Computed elastic constant C11, maximum zone-centre phonon frequency without LO shift and elastic constant C33, crystals that contain silicon

Below are the elastic constant C11, maximum zone-centre phonon frequency without LO shift and elastic constant C33 for 14 crystals that contain silicon. All values are my own calculations, done with MACE-MPA-0 in MACE 0.3.16.

| crystal | structure | C11 (GPa) | max. phonon at Γ, no LO shift (cm⁻¹) | C33 (GPa) |
|---|---|---|---|---|
| ZnSiN2 | P3m1 | 289.17 | 962.87 | 402 |
| Si7C5 | P3m1 | 262.37 | 716.13 | 321 |
| Si8SnC | R3m | 124.32 | 693.34 | 152 |
| Ru7Si4 | P-6m2 | 358.45 | 409.03 | 283 |
| LaGdSi4 | I-4m2 | 112.45 | 402.71 | 147 |
| SiGe | P3m1 | 140.45 | 399.65 | 163 |
| SiGe | P-6m2 | 146.10 | 393.72 | 175 |
| NbSiCN | P4/mmm | 402.38 | 391.09 | 303 |
| Mn3GaFe3Si | R3m | 301.73 | 342.79 | 327 |
| SiGe3Sn2 | P3m1 | 91.97 | 304.33 | 97 |
| Pt6SiGe2 | P-62m | 262.83 | 296.17 | 208 |
| Fe3Co6Si2Ge | P-3m1 | 383.31 | 295.89 | 423 |
| CoNiSi2Sb2 | R3m | 150.96 | 271.77 | 138 |
| La2CuSi | P4/mmm | 45.89 | 197.90 | 68 |

Sorting by elastic constant C11 roughly sorts by elastic constant C33 too, since higher elastic constants C11 tend to come with higher elastic constants C33. NbSiCN and ZnSiN2 go against this. NbSiCN has the higher elastic constant C11 of the two, 402.38 GPa compared with 289.17 GPa, but its elastic constant C33, 303 GPa, is lower than the 402 GPa of ZnSiN2. I see the same break in the pattern for Ru7Si4 compared with Si7C5. Ru7Si4 has a higher elastic constant C11, 358.45 GPa to 262.37 GPa, while its elastic constant C33 (283 GPa) is lower than that of Si7C5 (321 GPa). These calculations do not tell me whether all of these crystals can be made. Some of them exist only on paper.